Calculated mean nearest-neighbour distance and minimum direct gap for single layers

For 7 single layers, the mean nearest-neighbour distance and minimum direct gap were calculated with PBE, using VASP, and are collected in the following table.

```json
[
  {"crystal": "PbCl2", "mean nearest-neighbour distance (Å)": 2.940, "minimum direct gap (eV)": 3.67},
  {"crystal": "GeSnTe2", "mean nearest-neighbour distance (Å)": 2.835, "minimum direct gap (eV)": 0.91},
  {"crystal": "GaSbSe3", "mean nearest-neighbour distance (Å)": 2.704, "minimum direct gap (eV)": 1.08},
  {"crystal": "Hf2TiSeS5", "mean nearest-neighbour distance (Å)": 2.500, "minimum direct gap (eV)": 0.43},
  {"crystal": "ZnSnS2", "mean nearest-neighbour distance (Å)": 2.447, "minimum direct gap (eV)": 1.91},
  {"crystal": "SiSeS", "mean nearest-neighbour distance (Å)": 2.388, "minimum direct gap (eV)": 1.40},
  {"crystal": "Hg6Si2O7", "mean nearest-neighbour distance (Å)": 1.833, "minimum direct gap (eV)": 2.23}
]
```

No clear tendency is found when the mean nearest-neighbour distance is compared with the minimum direct gap in this set. The mean nearest-neighbour distance ranges from 1.833 Å for Hg6Si2O7 to 2.940 Å for PbCl2.